This section collects density of states near the Fermi level, work function, surface energy and mean nearest-neighbour distance for 6 films with (010) faces. The values are results of revPBE calculations carried out with SIESTA.

| crystal | crystal structure | film | DOS within 0.2 eV of the Fermi level (states/eV per atom) | work function (eV) | surface energy (J/m²) | mean nearest-neighbour distance (Å) |
|---|---|---|---|---|---|---|
| TiMo(010) | Cmmm | 13.9 Å | 1.27 | 4.0 | 2.18 | 2.7003 |
| TiVSi4(010) | Amm2 | 6.9 Å | 0.54 | 4.2 | 1.70 | 2.4703 |
| TcO2(010) | P2_1/c | 9.5 Å | 0.55 | 5.5 | 1.34 | 1.9467 |
| TiSi(010) | Cmmm | 4.1 Å | 0.52 | 3.2 | 1.01 | 2.6449 |
| Y2AlSi2Sn(010) | C2/m | 4.2 Å | 0.48 | 3.0 | 0.88 | 2.6932 |
| Cu2AgSn(010) | P2_1/m | 6.7 Å | 0.32 | 4.2 | 0.80 | 2.7229 |

Of all entries, Cu2AgSn(010) shows the lowest density of states near the Fermi level, 0.32 states/eV per atom, and TiMo(010) the highest, 1.27 states/eV per atom. There is a general tendency for the density of states near the Fermi level to be higher in crystals whose surface energy is higher. Not every pair follows the rule. For TiVSi4(010) the surface energy is 1.70 J/m² and for TcO2(010) it is 1.34 J/m², yet the density of states near the Fermi level of TiVSi4(010) (0.54 states/eV per atom) is lower than that of TcO2(010) (0.55 states/eV per atom).